### Calculated density of states near the Fermi level, defect formation energy and outward shift of the neighbours for point defects in crystals that contain indium

We calculated density of states near the Fermi level, defect formation energy and outward shift of the neighbours for 8 point defects in crystals that contain indium with LDA in VASP, and the results are collected in the table below.

| crystal | crystal structure | defect | DOS within 0.4 eV of the Fermi level (states/eV per atom) | defect formation energy (eV) | mean outward shift of neighbours (Å) |
|---|---|---|---|---|---|
| In2SbAs3 | P-6m2 | Sb-on-As antisite (next to 3 In and 3 Sb), cell of 24 atoms | 0.40 | 0.15 | 0.102 |
| InBP2 | R3m | In vacancy, cell of 27 atoms | 0.17 | -0.26 | -0.406 |
| AlInSbP | R3m | Al-on-In antisite, cell of 28 atoms | 0.09 | -0.57 | -0.128 |
| InFeO3 | P6_3/mmc | Fe vacancy, cell of 29 atoms | 0.46 | 2.47 | 0.259 |
| GaInSb2 | P3m1 | In-on-Ga antisite, cell of 36 atoms | 0.06 | -0.01 | 0.126 |
| Ga2InSbAs2 | P3m1 | In-on-As antisite (next to 3 Ga and 1 In), cell of 24 atoms | 0.22 | 1.64 | 0.074 |
| AlIn2AsP2 | P-3m1 | As vacancy, cell of 23 atoms | 0.32 | 0.23 | 0.051 |
| InAgAu3 | P3m1 | In-on-Au antisite (next to 3 Ag, 6 Au and 2 In), cell of 30 atoms | 0.32 | -0.08 | 0.046 |

For defect formation energy, the range runs from -0.57 eV for the Al-on-In antisite in AlInSbP up to 2.47 eV for the Fe vacancy in InFeO3. Sorting by defect formation energy mostly sorts by outward shift of the neighbours as well: crystals with a higher defect formation energy generally show a larger outward shift of the neighbours.

Compare the In-on-As antisite in Ga2InSbAs2 with the In-on-Ga antisite in GaInSb2: the In-on-As antisite in Ga2InSbAs2 has the higher defect formation energy, 1.64 eV against -0.01 eV, and still its outward shift of the neighbours is smaller, 0.074 Å against 0.126 Å. Averaged over the 3 crystals that contain phosphorus, the defect formation energy is -0.20 eV. The others average 0.83 eV.

For the record, the defects carry no charge, and the energies assume atoms are exchanged with the pure elements.